For this exercise, the density, minimum direct gap, mean nearest-neighbour distance and effective hole mass of 11 crystals that contain potassium were calculated with PBE, using GPAW, and collected in the table below.

```
crystal      structure  density (g/cm³)  minimum direct gap (eV)  mean nearest-neighbour distance (Å)  hole mass (mₑ)
K2Au2I3Cl3        Fmm2            4.189                      0.5                                 2.67            0.18
K4AgAuBi2         C2/m            4.982                      1.0                                 3.22            1.15
K2Au2I3F3         Fmm2            4.154                      0.7                                 2.37            1.01
KYS2              R-3m            3.063                      3.0                                 2.88            0.58
KCa4AsO3         P-6m2            2.423                      1.6                                 2.39            2.18
K2Se5       P2_12_12_1            3.402                      1.1                                 2.66            1.54
K4NaCl5           C2/m            1.964                      5.0                                 3.05            1.76
K4CdP2            R-3m            2.137                      0.9                                 2.93            2.24
KLiBr2          P4/mmm            3.120                      3.4                                 3.27            2.51
KNaGeAs2          Ima2            3.239                      0.7                                 2.79            1.41
K5Br2Cl3          C2/m            2.246                      4.6                                 3.21            1.91
```

The density was highest for K4AgAuBi2 and lowest for K4NaCl5, with values of 4.982 g/cm³ and 1.964 g/cm³. On the whole, the density was lower where the minimum direct gap was larger.

For KLiBr2 compared with K4CdP2, the tendency was reversed. The minimum direct gap was 3.4 eV against 0.9 eV, while the density was 3.120 g/cm³ against 2.137 g/cm³, so KLiBr2 had the larger minimum direct gap and still the higher density. We split the table into the 3 crystals that contain gold and the others. The mean density was 4.442 g/cm³ for the first group and 2.699 g/cm³ for the second.